### Table of density, elastic constant C44, band gap and mean nearest-neighbour distance for crystals of four elements

With VASP, the density, elastic constant C44, band gap and mean nearest-neighbour distance were computed at the optPBE-vdW level for 8 crystals of four elements, which are collected in the following table.

| crystal | structure | density (g/cm³) | C44 (GPa) | band gap (eV) | mean nearest-neighbour distance (Å) |
|---|---|---|---|---|---|
| Zn2AlAuTe4 | I-42m | 5.87 | 26 | 0.5 | 2.687 |
| Zn2GaPN4 | I-4 | 5.42 | 142 | 2.3 | 1.806 |
| Zn2AlAgTe4 | I-42m | 5.22 | 25 | 0.9 | 2.690 |
| ZnAlSeN | R3m | 4.76 | 35 | 0.0 | 2.118 |
| Zn3Be2Se4S | I-4m2 | 4.53 | 43 | 1.8 | 2.354 |
| NaZn2AlTe4 | I-42m | 4.42 | 15 | 1.1 | 2.712 |
| ZnAlPSe | R3m | 3.77 | 32 | 1.9 | 2.399 |
| SiBPN4 | R3 | 2.50 | 35 | 4.2 | 1.502 |

Of all entries, Zn2GaPN4 has the highest elastic constant C44, at 142 GPa, and NaZn2AlTe4 the lowest, at 15 GPa. A tendency is seen for the mean nearest-neighbour distance to be smaller where the elastic constant C44 is higher. One deviation is found for Zn3Be2Se4S and SiBPN4. The elastic constant C44 is 43 GPa for Zn3Be2Se4S and 35 GPa for SiBPN4, while the mean nearest-neighbour distance is 2.354 Å and 1.502 Å, so the mean nearest-neighbour distance of Zn3Be2Se4S is larger despite its higher elastic constant C44. The 5 crystals that contain aluminium have a mean elastic constant C44 of 27 GPa, the remaining ones a mean of 73 GPa.